**Computed elastic constant C11, density and elastic constant C13 for crystals of space group R-3 that contain oxygen**

The table below lists the elastic constant C11, density and elastic constant C13 of 11 crystals of space group R-3 that contain oxygen, calculated with SevenNet-l3i5 in SevenNet 0.13.0.

```
crystal    C11 (GPa)  density (g/cm³)  C13 (GPa)
SnPbBi2O6      115.4              8.2       27.5
La2TiSnO6      189.1              6.1       37.0
Y2CdSiO6       254.3              5.7       54.7
ZnIn2SiO6      281.1              6.4       58.3
Sc2SnPbO6      204.6              5.8       62.9
Ca2LaRuO6      216.0              4.8       68.0
Na2TaNbO6      235.5              5.6       82.5
CuGeO3         266.8              6.1      106.2
ScInO3         267.8              5.5      107.5
Sc4Ti3O12      339.7              4.1      120.3
MgRuO3         210.7              5.3      122.9
```

The density ranges from 4.1 g/cm³ for Sc4Ti3O12 up to 8.2 g/cm³ for SnPbBi2O6. In most cases a crystal with a higher density than another has a lower elastic constant C13. Not every pair follows this. For CuGeO3 and Y2CdSiO6 the density is 6.1 g/cm³ and 5.7 g/cm³, and the elastic constant C13 is 106.2 GPa and 54.7 GPa, so CuGeO3 has the higher density but the higher elastic constant C13.